### Point defects in crystals that contain phosphorus: change in volume per atom, distance to the site's neighbours and maximum gap near the Fermi level

The table below lists the change in volume per atom, distance to the site's neighbours and maximum gap near the Fermi level of 14 point defects in crystals that contain phosphorus, all calculated with PBEsol in the unnamed code.

```
crystal      crystal structure                                                                defect  change in volume (%)  mean distance to neighbours (Å)  max. gap near the Fermi level (eV)
InPS4                       C2                    12.5% As, +0.75% biaxial strain in the (100) plane                 0.433                             2.30                                1.06
Ga5As4P                   Imm2                                            Si-doped, cell of 30 atoms                -0.311                             2.38                                0.62
InP                zinc blende                                            As-doped, cell of 32 atoms                 0.655                             2.61                                0.50
AlIn3P4                  P-43m                                            Hg-doped, cell of 32 atoms                 1.111                             2.52                                0.91
CuPN2                    I-42d                                                                 5% Ge                 4.534                             2.17                                0.60
AlGa2SbP2                 Imm2  Ge-doped, −2.25% biaxial strain in the (001) plane, cell of 30 atoms                 0.506                             2.51                                0.49
K4ZnP2                    R-3m                                            Eu-doped, cell of 28 atoms                -1.826                             3.55                                0.85
Mg2PN3                  Cmc2_1                                                                25% As                 2.738                             1.79                                3.25
GaP                   wurtzite                                            As-doped, cell of 48 atoms                 0.864                             2.50                                0.65
GaInP2                  Pmn2_1                                            Zn-doped, cell of 32 atoms                -0.366                             2.36                                1.02
Li3P                  P6_3/mmc    Cd-doped, +2% biaxial strain in the (0001) plane, cell of 72 atoms                 0.021                             2.79                                0.41
Ga4In2As3P3                 P1                                            Si-doped, cell of 36 atoms                -0.835                             2.36                                0.41
ZnSnP2                   I-42d                                                                25% In                 4.625                             2.54                                0.54
MgGeP2                   I-42d                                            Au-doped, cell of 40 atoms                -0.833                             2.43                                0.77
```

Of all the crystals in the table, ZnSnP2 with 25% In has the largest change in volume per atom, 4.625 %, and Eu-doped K4ZnP2 the smallest, -1.826 %. If one sorts the table by change in volume per atom, the distance to the site's neighbours shows no clear pattern along the list.